## Computed electron affinity and ionisation energy for films with (001) faces that contain tin

Each of the 7 films with (001) faces that contain tin below is given with its electron affinity and ionisation energy. These were calculated with PBE in VASP.

| crystal | crystal structure | film | electron affinity (eV) | ionisation energy (eV) |
|---|---|---|---|---|
| CdSnO3(001) | C2/m | 7.2 Å | 6.31 | 7.6 |
| ZnSnO3(001) | C2/m | 12.0 Å | 6.18 | 7.6 |
| SnSiO4(001) | P-42_1m | 11.9 Å | 5.20 | 5.3 |
| Sn(001) | diamond | 14.9 Å, H-capped | 4.67 | 4.7 |
| HfSnO4(001) | P2_1/c | 5.4 Å | 4.50 | 6.8 |
| GeSn(001) | Pmma | 6.3 Å, H-capped | 4.38 | 5.0 |
| Ge5Sn(001) | C2/m | 10.7 Å, H-capped | 4.10 | 4.6 |

The electron affinity ranges from 4.10 eV for Ge5Sn(001) to 6.31 eV for CdSnO3(001). A higher ionisation energy goes with a larger electron affinity in most cases here. An exception is HfSnO4(001). It has a higher ionisation energy than SnSiO4(001) (6.8 eV and 5.3 eV), yet a smaller electron affinity (4.50 eV and 5.20 eV). The table can be split by whether the crystals contain oxygen. The 4 that do have a mean electron affinity of 5.55 eV. The others have a mean of 4.38 eV.